These are my rVV10 results from the unnamed code for 6 sheets that contain chromium, listing the maximum atomic spin moment, work function, mean nearest-neighbour distance and density of states near the Fermi level of each.

```
crystal,form,max. spin moment of an atom (μB),work function (eV),mean nearest-neighbour distance (Å),DOS within 0.2 eV of the Fermi level (states/eV per atom)
CrCuBr4,2 layers,2.86,5.207,2.564,0.507
VCrP2Se8,2 layers,2.70,5.160,2.310,0.399
CrTe2,2 layers,2.67,5.270,2.724,0.632
VCr2Te4Se2,2 layers,2.51,5.185,2.596,0.539
CrSe2,"parallel, Se over a deeper Se",2.37,5.727,2.511,0.729
CrGa2S4,single layer,2.15,3.879,2.329,0.394
```

I see a tendency for a larger work function to come with a higher density of states near the Fermi level, with a few entries that don't follow it. I'd point to CrCuBr4 and VCr2Te4Se2 as one exception. The work function is 5.207 eV for CrCuBr4 and 5.185 eV for VCr2Te4Se2, while the density of states near the Fermi level is 0.507 states/eV per atom for CrCuBr4 and 0.539 states/eV per atom for VCr2Te4Se2, so the density of states near the Fermi level of CrCuBr4 is lower despite its larger work function. The 3 crystals that contain selenium have a mean work function of 5.357 eV, the others one of 4.785 eV. VCrP2Se8 and VCr2Te4Se2 are a good example that a similar work function doesn't mean a similar density of states near the Fermi level. The work function values are 5.160 eV and 5.185 eV, the density of states near the Fermi level values 0.399 states/eV per atom and 0.539 states/eV per atom.